# Results for crystals of space group R-3m: band gaps

mTASK calculations in VASP 6.6.1 give the band gaps shown below for 6 crystals of space group R-3m. All crystal structures had been relaxed with r2SCAN+rVV10 before these calculations. The mean atomic mass is not a calculated result but follows from the formula.

| crystal | mean atomic mass (u) | band gap (eV) |
|---|---|---|
| GeBi2Te4 | 143 | 1.09 |
| InS | 73 | 2.17 |
| CoCl2 | 43 | 2.50 |
| AlS | 30 | 2.60 |
| GaS | 51 | 2.93 |
| BS | 21 | 3.00 |

Broadly, a crystal with a higher mean atomic mass has a smaller band gap. One case against the tendency is GaS versus CoCl2: mean atomic mass 51 u against 43 u, but band gap 2.93 eV against 2.50 eV, so the band gap of GaS is larger. With 3.00 eV, BS tops the table in band gap. At the bottom is GeBi2Te4, with 1.09 eV.